Tabulated are calculated Debye temperature, density and minimum direct gap (PBE, VASP) for 6 crystals of space group Imm2 that contain nitrogen. The mean atomic mass is not a calculated result but follows from the formula. PBE usually yields slightly larger volumes than measured, hence slightly low densities.

```
crystal   elastic Debye temperature (K)  density (g/cm³)  mean atomic mass (u)  minimum direct gap (eV)
TaNbN2                            681.0           11.458                 75.47                    0.652
Ga2InN3                           506.7            6.271                 49.38                    0.566
YScInN3                           555.4            6.121                 48.45                    1.529
ScAlGaN3                          750.4            5.082                 30.61                    2.039
Al2B3PN4                         1157.2            3.235                 17.34                    1.054
Si2N2O                            815.6            2.709                 20.04                    4.693
```

A higher mean atomic mass tends to go with a lower Debye temperature. One departure: TaNbN2 exceeds Ga2InN3 in mean atomic mass (75.47 u against 49.38 u), while its Debye temperature of 681.0 K is higher than the 506.7 K of Ga2InN3. Among these crystals, Al2B3PN4 shows the highest Debye temperature and Ga2InN3 the lowest, with 1157.2 K and 506.7 K.